### Calculated lattice parameter c and formation energy for crystals of space group C222_1

We calculated the lattice parameter c and formation energy of 7 crystals of space group C222_1 with SevenNet-0+D3(BJ), using SevenNet. The results are listed below. Mean atomic masses need no calculation of the kind above. They are read off the chemical formula.

| crystal | c (Å) | mean atomic mass (u) | formation energy (eV/atom) |
|---|---|---|---|
| MgZn2S3 | 5.464 | 41.87 | -1.071 |
| AlGa2Sb3 | 6.141 | 88.62 | -0.092 |
| SiCO4 | 6.213 | 17.35 | -1.887 |
| Li2AlGaO4 | 6.343 | 21.82 | -2.464 |
| Li2HgGeO4 | 6.504 | 43.89 | -1.616 |
| SiGeO4 | 6.894 | 27.45 | -2.260 |
| SnSiO4 | 7.334 | 35.13 | -2.118 |

Compared pair by pair, the crystal whose mean atomic mass is higher usually has the higher formation energy too. The tendency does not hold for SiGeO4 and SiCO4. Although SiGeO4 has a higher mean atomic mass (27.45 u against 17.35 u), its formation energy of -2.260 eV/atom is lower than the -1.887 eV/atom of SiCO4.